Computed maximum zone-centre phonon frequency without LO shift and formation energy for crystals that contain gold

Each row of the table is one of 12 crystals that contain gold, and the columns give the maximum zone-centre phonon frequency without LO shift and formation energy. These values were obtained by calculation with PET-OMat-S in UPET.

```
crystal              max. phonon at Γ, no LO shift (cm⁻¹)  formation energy (eV/atom)
BaSrHf2Au4Bi4 (R3m)                                123.24                      −0.355
GaAuS2 (P-3m1)                                     227.88                      −0.071
Cs2Au2Br5Cl (Fmm2)                                 288.72                      −1.075
CuAuSn8 (C222)                                     150.14                      −0.039
Au2P (cubic Laves)                                 230.97                       0.611
Co7Au2Sn3 (P3m1)                                   249.61                       0.135
FeAu7 (Fm-3m)                                      149.14                       0.091
Au4SiPbAs2P2 (Amm2)                                383.77                       0.091
InAu10Bi (C2)                                      133.90                      −0.039
ZnNiAuPd (F-43m)                                   186.54                      −0.205
Au3Sn (Fm-3m)                                       95.81                      −0.035
InCuAuSb (P3m1)                                    190.80                      −0.101
```

Of all the crystals listed, Au4SiPbAs2P2 has the highest maximum zone-centre phonon frequency without LO shift and Au3Sn the lowest maximum zone-centre phonon frequency without LO shift, with 383.77 cm⁻¹ and 95.81 cm⁻¹. Plotting formation energy against maximum zone-centre phonon frequency without LO shift for these crystals would give no clear trend. Even with nearly equal maximum zone-centre phonon frequency without LO shift, at 227.88 cm⁻¹ for GaAuS2 and 230.97 cm⁻¹ for Au2P, the two crystals differ clearly in formation energy, which is −0.071 eV/atom and 0.611 eV/atom.